## Volume per atom, formation energy and density across crystals of space group Cm

This section reports the volume per atom, formation energy and density of 11 crystals of space group Cm. The values were computed at the PBE+D3(BJ) level using the unnamed plane-wave code. The mean atomic mass is not a calculated result. It follows directly from the chemical formula.

<table>
<tr><th>crystal</th><th>volume per atom (Å³)</th><th>formation energy (eV/atom)</th><th>mean atomic mass (u)</th><th>density (g/cm³)</th></tr>
<tr><td>WMoTe4</td><td>24.39</td><td>-0.16</td><td>132</td><td>8.965</td></tr>
<tr><td>InBi2SbTe6</td><td>32.41</td><td>-0.20</td><td>142</td><td>7.276</td></tr>
<tr><td>Sb4Te3Se2S</td><td>28.37</td><td>-0.23</td><td>106</td><td>6.204</td></tr>
<tr><td>TaSnTe2Se2</td><td>25.65</td><td>-0.33</td><td>119</td><td>7.692</td></tr>
<tr><td>GaInTeSe</td><td>30.37</td><td>-0.36</td><td>98</td><td>5.346</td></tr>
<tr><td>In6Se5S</td><td>28.79</td><td>-0.50</td><td>93</td><td>5.362</td></tr>
<tr><td>NbSnSe2S2</td><td>23.28</td><td>-0.54</td><td>72</td><td>5.155</td></tr>
<tr><td>VW2Se2S4</td><td>17.87</td><td>-0.83</td><td>78</td><td>7.278</td></tr>
<tr><td>HfSn2SeS5</td><td>23.06</td><td>-0.83</td><td>73</td><td>5.242</td></tr>
<tr><td>NbW2Se2S4</td><td>18.53</td><td>-0.90</td><td>83</td><td>7.435</td></tr>
<tr><td>TiVSnS6</td><td>18.96</td><td>-0.91</td><td>46</td><td>3.989</td></tr>
</table>

The volume per atom ranges from 17.87 Å³ for VW2Se2S4 to 32.41 Å³ for InBi2SbTe6. The volume per atom and the formation energy tend to increase together. The tendency does not hold for GaInTeSe and WMoTe4: GaInTeSe has the larger volume per atom, 30.37 Å³ against 24.39 Å³, but a lower formation energy, -0.36 eV/atom against -0.16 eV/atom. In6Se5S and TaSnTe2Se2 likewise do not follow the tendency. With 28.79 Å³, In6Se5S has a larger volume per atom than TaSnTe2Se2, which reaches 25.65 Å³. The formation energy of In6Se5S is nonetheless lower, at -0.50 eV/atom against -0.33 eV/atom. The 3 crystals that contain indium have a mean volume per atom of 30.52 Å³. For the others, the mean is 22.51 Å³.